Calculated elastic constant C11, shear modulus and band gap for 14 crystals that contain magnesium are given in the table. The calculations used LDA as implemented in the unnamed code.

| crystal | structure | C11 (GPa) | shear modulus (GPa) | band gap (eV) |
|---|---|---|---|---|
| MgSiO3 | R-3 | 461.80 | 133.7 | 6.4 |
| MgTiO3 | R-3 | 351.41 | 95.0 | 3.7 |
| MgGeN2 | R3m | 280.16 | 74.5 | 0.4 |
| MgIn2O4 | spinel | 215.64 | 62.5 | 2.1 |
| MgSnN2 | R3m | 240.64 | 57.7 | 0.0 |
| MgO | wurtzite | 204.80 | 33.1 | 3.5 |
| Mg2Sn | antifluorite | 81.45 | 30.8 | 0.0 |
| MgZn4CdSe6 | P3m1 | 95.83 | 22.7 | 1.1 |
| Mg3Zn2CdSe6 | P3m1 | 82.19 | 18.0 | 1.2 |
| MgCl2 | R-3m | 76.63 | 13.6 | 5.4 |
| MgTe | zinc blende | 48.39 | 12.2 | 2.4 |
| Na2MgHg | P6_3/mmc | 40.39 | 7.3 | 0.0 |
| Na2MgZn | P6_3/mmc | 35.40 | 7.0 | 0.0 |
| Na2MgCd | P6_3/mmc | 36.31 | 6.6 | 0.0 |

The shear modulus ranges from 6.6 GPa for Na2MgCd to 133.7 GPa for MgSiO3. There is a general tendency for the elastic constant C11 to be higher in crystals whose shear modulus is higher, with some departures. Compare MgIn2O4 with MgSnN2. The shear modulus is 62.5 GPa for MgIn2O4 and 57.7 GPa for MgSnN2, so it is higher for MgIn2O4, yet the elastic constant C11 of MgIn2O4, 215.64 GPa, is lower than the 240.64 GPa of MgSnN2. Along Na2MgZn 7.0 GPa, Na2MgCd 6.6 GPa, Na2MgHg 7.3 GPa, where a single element moves down its group, the shear modulus goes up at some steps and down at others. For the 4 crystals that contain oxygen, the shear modulus averages 81.1 GPa. The remaining crystals average 25.0 GPa. Measured band gaps are generally larger than those obtained with LDA.